## A table of electron affinity and minimum direct gap for single layers

This table lists the electron affinity and minimum direct gap of 9 single layers. The values were calculated with HSE03 in VASP. A relaxation with PBE was done first. The calculations here use the resulting structures.

```
crystal    electron affinity (eV)  minimum direct gap (eV)
Sb2Te3                      4.161                    1.069
CaCdH4O4                    1.518                    4.125
ZrSn3SeS7                   5.816                    1.208
ZrSn2S6                     5.588                    2.048
GaP                         3.706                    2.835
GaTe                        3.699                    2.154
Zr2Se3S                     5.438                    1.553
CaMgH4O4                    1.159                    4.626
ZrPtSe4                     4.872                    1.139
```

CaMgH4O4 has a minimum direct gap of 4.626 eV. This is the largest minimum direct gap in the table. Sb2Te3 has the smallest minimum direct gap, at 1.069 eV. Crystals with a larger minimum direct gap tend to have a smaller electron affinity. This is a general trend and not a strict rule. Comparing ZrSn2S6 and Sb2Te3 shows an exception. The minimum direct gap is larger for ZrSn2S6 (2.048 eV) than for Sb2Te3 (1.069 eV). The electron affinity, however, is larger for ZrSn2S6 (5.588 eV) than for Sb2Te3 (4.161 eV). The mean minimum direct gap differs between two groups. It is 1.300 eV for the 3 crystals that contain selenium. It is 2.809 eV for the others.